Each row is one of 12 crystals that contain aluminium. The columns give the birefringence and maximum zone-centre phonon frequency without LO shift. These are calculated values (PBEsol, VASP).

```
crystal,structure,"birefringence, extraordinary less ordinary index","max. phonon at Γ, no LO shift (cm⁻¹)"
AlGaO3,R-3,-0.01,702.98
AlIn3P4,P-43m,0.00,393.79
AlInO3,P6_3/mmc,-0.05,760.11
Na2AlH4ClO4,P4/nmm,-0.01,3521.42
Al5C3N,P6_3/mmc,0.16,833.21
LuAlO3,P3m1,-0.08,747.06
GaAl3N4,P-43m,0.00,702.68
LiTiAlPd,F-43m,0.00,443.57
GaAl3N4,Pm-3m,0.00,675.77
AlGaB2N4,P3m1,0.04,1183.10
ScAlGa2O6,R-3,-0.19,683.42
Al2GaN3,P6_3mc,0.04,837.61
```

In this table, maximum zone-centre phonon frequency without LO shift and birefringence show no clear relation. AlIn3P4 has the lowest maximum zone-centre phonon frequency without LO shift of all entries. Na2AlH4ClO4 has the highest maximum zone-centre phonon frequency without LO shift.